### Results for crystals with the rutile structure: band gaps

For 9 crystals with the rutile structure, the band gaps were calculated with PBE using FLEUR. The results are given in the table below. Structural relaxation had been carried out beforehand with r2SCAN, and those structures were used without change. Unlike the other columns, the mean atomic mass was derived from the chemical formula rather than from the calculations. Band gaps obtained with PBE usually fall short of measured values.

| crystal | mean atomic mass (u) | band gap (eV) |
|---|---|---|
| CaCl2 | 37 | 5.331 |
| SrBr2 | 82 | 4.441 |
| CaBr2 | 67 | 4.439 |
| HfO2 | 70 | 4.029 |
| CaI2 | 98 | 3.338 |
| PbBr2 | 122 | 2.547 |
| BaH2 | 46 | 1.973 |
| SnBr2 | 93 | 1.534 |
| SnO2 | 50 | 1.096 |

Of the crystals in the table, CaCl2 had the largest band gap (5.331 eV) and SnO2 the smallest band gap (1.096 eV). A comparison of the mean atomic mass with the band gap revealed no systematic connection for these crystals. In the series CaCl2 5.331 eV, CaBr2 4.439 eV, CaI2 3.338 eV, where only one element changed down a group, the band gap decreased at each step.